Results for films that contain sulfur: band gap, electron affinity and ionisation energy

The table lists the band gap, electron affinity and ionisation energy of 9 films that contain sulfur, calculated with LDA in PySCF. Prior to the calculations, each structure was relaxed using PBEsol.

```
crystal         crystal structure                    film  band gap (eV)  electron affinity (eV)  ionisation energy (eV)
Cd2SeS(110)                     –   8 Å, S at the surface            0.3                   5.209                    5.48
EuPb2S3(001)                    –  9 Å, Pb at the surface            0.3                   3.668                    3.97
Ge2SeS(010)                    Cm                   3.8 Å            0.9                   4.367                    5.31
Pb2TeS(110)                P4/mmm                   6.3 Å            0.7                   3.807                    4.55
CdS(11-20)              NiAs type                  11.5 Å            1.0                   5.370                    6.33
HgS(10-10)                 P3_221                   8.3 Å            1.2                   4.817                    6.03
AgGaS2(110)                 I-42d                   6.0 Å            1.8                   4.368                    6.13
Sn3Se2S(10-10)              P-3m1                  10.8 Å            0.2                   4.575                    4.81
In2SeS(100)                Pmn2_1                   8.1 Å            0.8                   4.849                    5.65
```

Where the ionisation energy is higher, the electron affinity is mostly larger too. An exception is AgGaS2(110). With a higher ionisation energy than Cd2SeS(110) (6.13 eV and 5.48 eV), it has the smaller electron affinity (4.368 eV and 5.209 eV). The electron affinity ranges from 3.668 eV for EuPb2S3(001) to 5.370 eV for CdS(11-20).